This table contains calculated elastic constant C11, longitudinal speed of sound, formation energy and bulk modulus for 6 crystals that contain tellurium. Method: PBE+D3(BJ). Program: CP2K.

\begin{tabular}{lrrrrr}
\hline
crystal & structure & C11 (GPa) & longitudinal speed of sound (km/s) & formation energy (eV/atom) & bulk modulus (GPa) \\
\hline
Bi2TeO2 & I4/mmm & 143.3 & 3.717 & -0.952 & 77 \\
LiAgTe & half-Heusler & 57.0 & 3.284 & -0.516 & 45 \\
Cd4TeSe2S & P3m1 & 63.7 & 3.382 & -0.511 & 47 \\
CdHgTeS & P-4m2 & 72.2 & 3.070 & -0.378 & 48 \\
In2Te5 & I4/m & 47.0 & 2.714 & -0.287 & 23 \\
Tl2Te5 & I4/m & 42.6 & 2.360 & -0.095 & 21 \\
\hline
\end{tabular}

The table shows a tendency for the formation energy to be lower in crystals whose longitudinal speed of sound is higher. Against the trend, Cd4TeSe2S, although its longitudinal speed of sound (3.382 km/s) is higher than that of LiAgTe (3.284 km/s), has a formation energy of -0.511 eV/atom, which is higher than the -0.516 eV/atom of LiAgTe. The highest longitudinal speed of sound in the table belongs to Bi2TeO2 (3.717 km/s), the lowest longitudinal speed of sound to Tl2Te5 (2.360 km/s).